The table below lists the defect formation energy and maximum shift of a host atom of 13 hafnium interstitials, all calculated with PET-OMat-S in UPET.

```
crystal     crystal structure                             defect  defect formation energy (eV)  max. shift of a host atom (Å)
HfGe2                    Cmcm  Hf interstitial, cell of 31 atoms                         4.953                           0.52
Zr4HfC2N3                R-3m  Hf interstitial, cell of 31 atoms                         8.685                           0.65
ZrHf4C5                  C2/m  Hf interstitial, cell of 31 atoms                         9.993                           0.51
HfPtSi                   Pnma  Hf interstitial, cell of 25 atoms                         7.868                           2.07
ZrHfCN                    R3m  Hf interstitial, cell of 29 atoms                        10.903                           0.52
Ba2ZrHfO6               Fm-3m  Hf interstitial, cell of 41 atoms                         7.633                           0.60
Hf                        fcc  Hf interstitial, cell of 28 atoms                         3.858                           1.26
HfPtBi                   I4mm  Hf interstitial, cell of 28 atoms                         1.490                           1.64
HfH2                   I4/mmm  Hf interstitial, cell of 25 atoms                         9.970                           1.08
Hf2TiNiSi8                 Pm  Hf interstitial, cell of 25 atoms                         2.081                           1.35
YZr2Hf                   P3m1  Hf interstitial, cell of 49 atoms                         2.768                           2.34
HfAgGe                 I4/mmm  Hf interstitial, cell of 31 atoms                         3.081                           3.44
ZrHfC2                   R-3m  Hf interstitial, cell of 29 atoms                         9.709                           0.46
```

Crystals with a higher defect formation energy tend to have a smaller maximum shift of a host atom, though not necessarily without exceptions. One departure concerns the Hf interstitial in HfH2 and the Hf interstitial in HfGe2. With 9.970 eV, the Hf interstitial in HfH2 has a higher defect formation energy than the Hf interstitial in HfGe2 with 4.953 eV, but its maximum shift of a host atom is larger: 1.08 Å compared with 0.52 Å. Looking at the defect formation energy, the largest value belongs to the Hf interstitial in ZrHfCN (10.903 eV) and the smallest to the Hf interstitial in HfPtBi (1.490 eV). The energies below are for neutral defects, where atoms are exchanged with the pure elements.